### Crystals of space group P3m1 that contain iridium compared by Young's modulus, lattice parameter a, elastic constant C44 and elastic constant C33

For 6 crystals of space group P3m1 that contain iridium we tabulate the Young's modulus, lattice parameter a, elastic constant C44 and elastic constant C33. These are computed results, obtained with PET-MAD-S 1.6 using UPET 0.3.1.

| crystal | Young's modulus (GPa) | a (Å) | C44 (GPa) | C33 (GPa) |
|---|---|---|---|---|
| CuPtIrRu | 276 | 2.70 | 70 | 374 |
| AgIrRuMo | 205 | 2.73 | 44 | 338 |
| Al3CuIrMo3 | 191 | 4.25 | 59 | 320 |
| CuAgIrRu | 225 | 2.72 | 52 | 298 |
| CuAgRhIr | 208 | 2.72 | 54 | 282 |
| AlCuAgIr | 177 | 2.80 | 49 | 263 |

The largest lattice parameter a in the table belongs to Al3CuIrMo3, at 4.25 Å, and the smallest to CuPtIrRu, at 2.70 Å. There is a tendency, rather than a strict rule, for a larger lattice parameter a to accompany a lower Young's modulus. One case running against this is Al3CuIrMo3, whose lattice parameter a (4.25 Å) exceeds that of AlCuAgIr (2.80 Å) while its Young's modulus (191 GPa) is higher than that of AlCuAgIr (177 GPa). Compare CuPtIrRu and AgIrRuMo: their lattice parameters a are almost equal, at 2.70 Å and 2.73 Å, whereas their Young's moduli differ markedly, at 276 GPa and 205 GPa.